**Point defects in crystals that contain germanium: outward shift of the neighbours and defect formation energy**

We calculate the outward shift of the neighbours and defect formation energy of 10 point defects in crystals that contain germanium. We use PET-OMat-S+D3(BJ) and run the calculations in UPET 0.3.1. The table below shows the results.

| crystal | crystal structure | defect | mean outward shift of neighbours (Å) | defect formation energy (eV) |
|---|---|---|---|---|
| CdGeAs2 | I-42d | Cd vacancy, cell of 31 atoms | -0.39 | 1.330 |
| SiGe3O8 | P2/m | Ge vacancy (site 2 of 2), cell of 47 atoms | 0.04 | 11.574 |
| Ge3Sn3N8 | Pm | Sn vacancy (site 1 of 3), cell of 27 atoms | 0.00 | 8.042 |
| SiGeO4 | Cc | Si-on-Ge antisite (site 1 of 2), cell of 24 atoms | -0.13 | -3.527 |
| GeO2 | P3_221 | Ge vacancy, cell of 26 atoms | -0.20 | 11.704 |
| Si3Ge3N8 | Pm | Ge-on-Si antisite (site 1 of 3), cell of 28 atoms | 0.08 | 2.422 |
| GeSiC2 | P-4m2 | Ge-on-Si antisite, cell of 32 atoms | 0.07 | 1.300 |
| MgAg2GeTe4 | I-42m | Ge-on-Mg antisite, cell of 32 atoms | 0.02 | 1.890 |
| RuGe | CsCl type | Ge-on-Ru antisite, cell of 32 atoms | 0.08 | 3.293 |
| Zn3SiGe2N6 | C2/m | Zn vacancy (site 1 of 2), cell of 35 atoms | 0.06 | 1.924 |

In this table the outward shift of the neighbours and the defect formation energy show no clear relation. All defects here are neutral, and we take their energies for atoms exchanged with the pure elements.